**Calculated band gap, effective hole mass, bulk modulus and Young's modulus for crystals that contain nitrogen**

The following table gives the band gap, effective hole mass, bulk modulus and Young's modulus of 16 crystals that contain nitrogen. The values are results of PBE calculations carried out in the unnamed code.

```
crystal       structure  band gap (eV)  hole mass (mₑ)  bulk modulus (GPa)  Young's modulus (GPa)
Sc3Al2N5         I4/mmm          0.346            0.33                 206                  377.1
Sc4InN5            R-3m          0.503            0.40                 191                  315.6
YSc4InN6             C2          0.763            0.46                 182                  304.7
Al3GaIn2N6           P1          1.868            0.52                 165                  232.2
B3P2N            Cmc2_1          1.695            0.56                 203                  443.6
Sc4GaN5            R-3m          0.404            0.64                 199                  300.0
ScInN2            Fd-3m          1.559            0.64                 179                  252.7
Sc3Ga5N8           P3m1          1.927            0.65                 152                  172.9
ScAlGa2In2N6         Cm          1.208            0.71                 149                  173.8
La4Te3N2           Pnnm          0.716            0.73                  51                   66.4
Si5GeN8              Pm          3.901            1.11                 223                  285.8
Zr3Sn3N8            P-6          1.064            1.19                 106                   49.4
HfSi4PbN8            P1          0.919            1.21                 149                  221.0
Y2Al2GaInN6          P1          2.293            1.56                 146                  155.1
Si4GePbN8            Pm          1.429            1.56                 155                  187.4
Sr6GaN5        P6_3/mcm          0.306            2.34                  60                   72.1
```

The effective hole mass ranges from 0.33 mₑ for Sc3Al2N5 to 2.34 mₑ for Sr6GaN5. On the whole, the Young's modulus is lower where the effective hole mass is larger. Si4GePbN8 and La4Te3N2 do not fit the pattern. With 1.56 mₑ, Si4GePbN8 has a larger effective hole mass than La4Te3N2 with 0.73 mₑ, yet the Young's modulus of Si4GePbN8 (187.4 GPa) is higher than that of La4Te3N2 (66.4 GPa). Dividing the table by whether the crystals contain scandium gives a mean effective hole mass of 0.55 mₑ for the 7 that do and 1.20 mₑ for those that do not.